# Values of density of states near the Fermi level and mean nearest-neighbour distance in a set of films with (0001) faces

The table lists the density of states near the Fermi level and mean nearest-neighbour distance of 16 films with (0001) faces, calculated with PBE in VASP.

```
crystal       crystal structure                     film  DOS within 0.2 eV of the Fermi level (states/eV per atom)  mean nearest-neighbour distance (Å)
Al3Pd2(0001)              P-3m1                   20.9 Å                                                      0.239                                2.552
Au(0001)                    hcp                   17.1 Å                                                      0.323                                2.922
Cu(0001)                    hcp                   10.6 Å                                                      0.348                                2.557
Li5Sn2(0001)               R-3m                   19.8 Å                                                      0.365                                2.828
Mg3Au(0001)               P-3c1                    4.3 Å                                                      0.477                                2.749
In(0001)               P6_3/mmc                    8.3 Å                                                      0.573                                3.351
NbSi2(0001)              P6_222                    8.8 Å                                                      0.790                                2.580
PtRu(0001)                    –   9 Å, Pt at the surface                                                      0.989                                2.633
Co(0001)                    hcp                   10.1 Å                                                      0.992                                2.440
Al3Fe2(0001)                  –  12 Å, Fe at the surface                                                      1.121                                2.602
Ni3Sn(0001)            P6_3/mmc                    4.3 Å                                                      1.456                                2.506
NiRu(0001)                    –   9 Å, Ni at the surface                                                      1.528                                2.534
PtRhIr(0001)                  –  14 Å, Ir at the surface                                                      1.667                                2.690
Hf(0001)                    hcp                    7.6 Å                                                      1.801                                3.050
Pt2Rh(0001)                   –  14 Å, Pt at the surface                                                      2.049                                2.740
Sc(0001)                    hcp                    5.2 Å                                                      2.991                                3.046
```

Values of density of states near the Fermi level range from 0.239 states/eV per atom for Al3Pd2(0001) to 2.991 states/eV per atom for Sc(0001). No clear trend connects mean nearest-neighbour distance with density of states near the Fermi level in this set. Mg3Au(0001) and Pt2Rh(0001) have nearly the same mean nearest-neighbour distance, 2.749 Å and 2.740 Å, but their density of states near the Fermi level differs clearly, 0.477 states/eV per atom against 2.049 states/eV per atom.